Calculated volume per atom and density for crystals of space group Ibam

Below are the volume per atom and density of 12 crystals of space group Ibam, each calculated with r2SCAN using VASP.

| crystal | volume per atom (Å³) | density (g/cm³) |
|---|---|---|
| K2SnAs2 | 33.967 | 3.39 |
| Na2SnAs2 | 28.146 | 3.71 |
| Cs2MnSe2 | 37.332 | 4.26 |
| Cs2MnTe2 | 44.846 | 4.27 |
| Y2Br3N | 24.417 | 4.89 |
| Zr | 23.459 | 6.46 |
| Sr2ZnBi2 | 33.752 | 6.48 |
| Sr2Au3PdGe4 | 21.034 | 9.18 |
| Mo | 15.978 | 9.97 |
| WSiGe | 14.245 | 11.06 |
| Hf | 22.379 | 13.24 |
| W | 16.366 | 18.65 |

Where the volume per atom is larger, the density is usually lower. I note an exception in Cs2MnTe2 and K2SnAs2. The volume per atom is 44.846 Å³ for Cs2MnTe2 and 33.967 Å³ for K2SnAs2, and the density is 4.27 g/cm³ and 3.39 g/cm³, so the density of Cs2MnTe2 is higher.

Cs2MnTe2 is the denser crystal despite its larger volume per atom. The reason is its mean atomic mass, 115.2 u compared with 69.3 u for K2SnAs2, which more than offsets the extra volume. The highest density in the table belongs to W, at 18.65 g/cm³, and the lowest to K2SnAs2, at 3.39 g/cm³.